# Volume per atom and density of crystals that contain nickel

The table below lists the volume per atom and density of 16 crystals that contain nickel, as calculated with LDA in CP2K. The mean atomic mass is included for reference. It is derived from the formula, not from the calculations.

```
crystal       structure  volume per atom (Å³)  mean atomic mass (u)  density (g/cm³)
KIn9CoNi          P-6m2                22.414                    99              7.3
Ni3Sn4             C2/m                16.921                    93              9.1
NiAg2Sn         Heusler                15.897                    98             10.3
InNi2Sb            P2_1                15.816                    88              9.3
NiCu2Ag3Sn2        Pmm2                15.462                    93             10.0
Co3Ni3Sn4S4          Cm                14.978                    68              7.6
NiP2               C2/c                13.847                    40              4.8
Ti3NiSi4             Pm                13.439                    39              4.9
Co2Ni2GePb         P3m1                12.532                    86             11.4
CoNi4Si10          R-3m                12.504                    38              5.1
NiCu2Ag              P2                12.180                    73             10.0
La2ZnNiO6           R-3                11.088                    50              7.5
NiSi              P2_13                10.821                    43              6.7
ZnNi3        Cu3Au type                10.581                    60              9.5
Ni3O2              R-3m                10.287                    42              6.7
Ni3O4             Fd-3m                 8.855                    34              6.4
```

- On the whole, the crystals with the higher mean atomic mass are also those with the larger volume per atom.
- Compare ZnNi3 with Ti3NiSi4. The mean atomic mass is higher for ZnNi3 (60 u, against 39 u), while the volume per atom of ZnNi3 is smaller (10.581 Å³, against 13.439 Å³).
- The volume per atom ranges from 8.855 Å³ for Ni3O4 to 22.414 Å³ for KIn9CoNi.
- The 3 crystals that contain oxygen have a mean volume per atom of 10.077 Å³, while the others have one of 14.415 Å³.
- KIn9CoNi (mean atomic mass 99 u, volume per atom 22.414 Å³) and NiAg2Sn (mean atomic mass 98 u, volume per atom 15.897 Å³) agree closely in the first property and differ clearly in the second.